Elastic constant C12 and Poisson's ratio of crystals of the Cu3Au type

With CP2K, the elastic constant C12 and Poisson's ratio were computed at the LDA level for 14 crystals of the Cu3Au type, which are collected in the following table.

```
crystal  C12 (GPa)  Poisson's ratio
YAl3            38            0.176
YGa3            50            0.263
La3Mg           25            0.268
La3Sn           39            0.280
CaSn3           41            0.301
CaPb3           38            0.311
Ni3Ge          191            0.312
TiZn3          112            0.317
CaCd3           44            0.326
Ti3Hg          115            0.330
ZnNi3          200            0.346
Mn3Ge          214            0.351
YSn3            61            0.355
YPb3            58            0.394
```

The highest Poisson's ratio in the table is found for YPb3 (0.394), the lowest for YAl3 (0.176). In general, a higher Poisson's ratio goes with a higher elastic constant C12 in this table, although the relation does not hold for every pair.

An exception to this tendency is CaPb3: its Poisson's ratio is higher than that of YGa3 (0.311 against 0.263), yet its elastic constant C12 is lower (38 GPa against 50 GPa). An additional exception is observed when YPb3 is compared with Ni3Ge. The Poisson's ratio of YPb3 is higher (0.394 against 0.312), whereas its elastic constant C12 (58 GPa) is lower than that of Ni3Ge (191 GPa). The Poisson's ratio of CaPb3 is 0.311 and that of Ni3Ge is 0.312, so the two are close in this respect. Their elastic constant C12, however, is 38 GPa and 191 GPa respectively.